# Summary of substitution energy, change in volume per atom and distance to the site's neighbours for bismuth-doped crystals

The table below lists the substitution energy, change in volume per atom and distance to the site's neighbours of 7 bismuth-doped crystals, calculated at the rVV10 level with VASP 6.6.1.

```
crystal	crystal structure	defect	substitution energy (eV)	change in volume (%)	mean distance to neighbours (Å)
ZrMo3Te8	Pm	Bi-doped, cell of 24 atoms	0.5	0.48	2.9916
Ge4SnTe4S	R3m	Bi-doped, cell of 30 atoms	1.0	0.47	2.8867
WMoTe4	P-3m1	Bi-doped, cell of 36 atoms	1.3	-0.06	2.9203
Al	fcc	Bi-doped, cell of 36 atoms	1.9	3.91	3.0323
Mo2TeSeS2	P3m1	Bi-doped, cell of 36 atoms	2.0	1.16	2.9105
WMo3Te6Se2	P3m1	Bi-doped, cell of 36 atoms	2.8	3.31	3.0072
MoTe2	P6_3/mmc	Bi-doped, cell of 24 atoms	2.8	5.28	3.1080
```

The data suggest that the substitution energy is generally higher for crystals with a larger change in volume per atom. This does not hold for every pair. Bi-doped ZrMo3Te8 has the larger change in volume per atom (0.48 % against −0.06 % for Bi-doped WMoTe4), yet its substitution energy is lower: 0.5 eV against 1.3 eV. The defects are neutral, and their energies are for atoms exchanged with the pure elements.